The table lists 13 crystals that contain hafnium with their density, Debye temperature and elastic constant C12. We calculate all values with MACE-MPA-0 in MACE.

| crystal | structure | density (g/cm³) | elastic Debye temperature (K) | C12 (GPa) |
|---|---|---|---|---|
| ZrHf2Ti2N5 | R-3m | 9.3 | 567 | 163.34 |
| ZrHfGe2O8 | I-4m2 | 6.2 | 510 | 75.82 |
| Hf2TaC2N | P-3m1 | 13.6 | 549 | 186.82 |
| HfTaGe2 | P4/mmm | 11.2 | 266 | 149.96 |
| Hf4MoN5 | R-3m | 12.7 | 437 | 201.48 |
| Hf2VN3 | I4/mmm | 11.4 | 480 | 181.81 |
| RbHf2AlO6 | P4/mmm | 6.4 | 486 | 71.05 |
| HfRuPb2O6 | Fm-3m | 9.7 | 357 | 108.71 |
| Zr3HfO8 | R-3m | 7.1 | 521 | 148.51 |
| ZrHfSnO6 | P3m1 | 8.0 | 512 | 156.22 |
| MgHfIn2O6 | P-3m1 | 6.8 | 360 | 115.88 |
| Ba3HfTi2O9 | P-3m1 | 6.7 | 530 | 99.48 |
| KLaHf2Se6 | P4/mmm | 6.0 | 219 | 31.35 |

At the top of the density scale stands Hf2TaC2N, with 13.6 g/cm³. At the bottom stands KLaHf2Se6, with 6.0 g/cm³. The elastic constant C12 and the density tend to rise together. A higher elastic constant C12 usually goes with a higher density.

HfTaGe2 has an elastic constant C12 of 149.96 GPa and a density of 11.2 g/cm³. ZrHf2Ti2N5 has a higher elastic constant C12, 163.34 GPa. Its density, 9.3 g/cm³, is nonetheless lower. This pair goes against the trend. A similar elastic constant C12 does not mean a similar density. HfTaGe2 has 149.96 GPa and Zr3HfO8 has 148.51 GPa, but the density is 11.2 g/cm³ for HfTaGe2 and 7.1 g/cm³ for Zr3HfO8.